The following table gives calculated values of density of states near the Fermi level and work function for 13 films that contain hafnium. All calculations used r2SCAN and were run in the unnamed plane-wave code. The geometries used here come from an earlier relaxation with PBE.

| crystal | crystal structure | film | DOS within 0.2 eV of the Fermi level (states/eV per atom) | work function (eV) |
|---|---|---|---|---|
| HfTi3CN3(11-20) | R3m | 4.6 Å | 0.4 | 3.33 |
| HfTiMo2C4(010) | C2/m | 4.7 Å | 0.4 | 4.04 |
| ZrHfCN(11-20) | R3m | 9.8 Å | 0.4 | 3.09 |
| HfTiSi2(110) | P2_1/m | 12.0 Å | 0.6 | 3.34 |
| HfOs2(10-10) | P6_3/mmc | 4.5 Å | 1.0 | 4.05 |
| ZrHfN2(010) | C2/m | 6.5 Å | 0.4 | 3.23 |
| Hf4CdPd(100) | C2/m | 5.9 Å | 1.9 | 3.84 |
| ZrHf3CN3(11-20) | R3m | 4.9 Å | 0.5 | 3.39 |
| Hf3NbCdPt(100) | – | 12 Å, Nb at the surface | 1.0 | 4.11 |
| Hf4CdPt(100) | C2/m | 17.3 Å | 0.8 | 4.24 |
| HfSi2(110) | Cmcm | 14.3 Å | 0.3 | 3.18 |
| ZrHfTiN3(010) | Imm2 | 6.7 Å | 0.3 | 2.37 |
| Hf4C3N(11-20) | R-3m | 4.9 Å | 0.4 | 3.50 |

Reading down the work function column, the largest value is that of Hf4CdPt(100), 4.24 eV, and the smallest value is that of ZrHfTiN3(010), 2.37 eV. As a rule, though not without exception, a crystal with a higher density of states near the Fermi level also has a larger work function. An exception: HfTiSi2(110) has a higher density of states near the Fermi level than HfTiMo2C4(010) (0.6 states/eV per atom and 0.4 states/eV per atom), but the work function of HfTiSi2(110), 3.34 eV, is smaller than that of HfTiMo2C4(010), 4.04 eV. Likewise, Hf4CdPd(100) has a higher density of states near the Fermi level than Hf4CdPt(100), 1.9 states/eV per atom against 0.8 states/eV per atom, while the work function of Hf4CdPd(100) is smaller than that of Hf4CdPt(100), 3.84 eV against 4.24 eV. Split the table into the 4 crystals that contain zirconium and the rest. The mean work function is 3.02 eV for the first group and 3.74 eV for the second.